The table lists gap between filled and empty levels and substitution energy for 6 point defects in crystals that contain vanadium. All values were calculated with PBE in GPAW 26.7.0.

```
crystal	crystal structure	defect	gap between filled and empty levels (eV)	substitution energy (eV)
VGaC2	R3m	Hf-doped, cell of 28 atoms	0.00	-0.02
VCdAgO4	Pnma	Cu-doped, cell of 28 atoms	1.03	0.02
V2SiS2N2	P-6m2	O-doped, −2.4% biaxial strain in the (0001) plane, cell of 28 atoms	0.00	0.41
VInCd2As4	I-4	Au-doped, cell of 32 atoms	0.00	0.79
VCoSi	half-Heusler	Sn-doped, cell of 24 atoms	0.57	1.62
V3Sb3N8	R3	C-doped, cell of 28 atoms	0.17	2.80
```

Compare substitution energy with gap between filled and empty levels. No clear pattern emerges in this table. Two points about the defects. They are neutral, and their energies assume atoms are exchanged with the pure elements.